For 8 point defects in crystals that contain oxygen we ran AM05 calculations in SIESTA 5.4.2. The table shows the resulting gap between filled and empty levels and maximum atomic spin moment. All structures used here were first relaxed with PBEsol.

| crystal | crystal structure | defect | gap between filled and empty levels (eV) | max. spin moment of an atom (μB) |
|---|---|---|---|---|
| GeSnO4 | Cmmm | F interstitial, cell of 25 atoms | 0.902 | 0.666 |
| MnCr2O4 | spinel | O vacancy (site 2 of 2), cell of 27 atoms | 0.469 | 4.413 |
| NiO | R-3m | O interstitial, cell of 29 atoms | 0.315 | 1.141 |
| NaNbO3 | R-3 | Nb vacancy, cell of 39 atoms | 0.064 | 0.993 |
| V2ZnO6 | C2 | Zn vacancy, cell of 35 atoms | 0.000 | 0.250 |
| AlGa3O6 | R3 | Ga vacancy (site 3 of 3), cell of 39 atoms | 0.000 | 0.451 |
| AlGaO3 | – | Hg-doped, sheet, cell of 35 atoms | 0.000 | 0.163 |
| ZrTiPb2O6 | P4mm | O vacancy (next to 1 Ti), cell of 29 atoms | 0.000 | 0.028 |

On the whole, a larger gap between filled and empty levels goes with a larger maximum atomic spin moment in this table. Expect some exceptions. An example that breaks the pattern: the F interstitial in GeSnO4 (gap between filled and empty levels 0.902 eV, maximum atomic spin moment 0.666 μB) and the O interstitial in NiO (gap between filled and empty levels 0.315 eV, maximum atomic spin moment 1.141 μB). Although the gap between filled and empty levels of the F interstitial in GeSnO4 is larger, its maximum atomic spin moment is smaller.